## Minimum direct gap and ionisation energy of films that contain arsenic

The minimum direct gap and ionisation energy below are computed values. We got them with PBE0@PBE in GPAW 26.7.0, for 12 films that contain arsenic. The structures weren't relaxed with the same method. That was done beforehand with r2SCAN.

| crystal | crystal structure | film | minimum direct gap (eV) | ionisation energy (eV) |
|---|---|---|---|---|
| BaCdAsF(100) | P4/nmm | 6.6 Å | 2.03 | 4.27 |
| GaAs(0001) | R-3m | 6.7 Å | 2.72 | 5.29 |
| B3Sb2As(100) | Imm2 | 7.2 Å | 1.89 | 5.63 |
| Al2GaInSbAs3(010) | Cm | 8.3 Å | 2.58 | 5.74 |
| Al4SbAs2P(11-20) | P3m1 | 8.2 Å | 2.63 | 5.86 |
| In2AsP(11-20) | P3m1 | 8.4 Å | 2.49 | 5.93 |
| AlGaInAs3(010) | Imm2 | 4.1 Å | 2.82 | 5.99 |
| GaB2As3(100) | Imm2 | 3.6 Å | 3.10 | 6.07 |
| AlAs(110) | zinc blende | 8.0 Å | 3.02 | 6.15 |
| AlIn2AsP2(010) | Cm | 4.1 Å | 3.35 | 6.29 |
| Al4As3P(010) | Cm | 6.0 Å | 2.55 | 6.34 |
| Ga3AlAs4(11-20) | P3m1 | 4.0 Å | 3.29 | 6.36 |

Put the ionisation energy next to the minimum direct gap. Mostly, when one goes up, so does the other. But look at In2AsP(11-20) and GaAs(0001). In2AsP(11-20) has the higher ionisation energy, 5.93 eV against 5.29 eV. Yet its minimum direct gap is smaller: 2.49 eV against 2.72 eV. For the minimum direct gap, the two ends are AlIn2AsP2(010) at 3.35 eV and B3Sb2As(100) at 1.89 eV. Mean minimum direct gap: 2.37 eV for the 3 crystals that contain antimony, 2.82 eV for the others.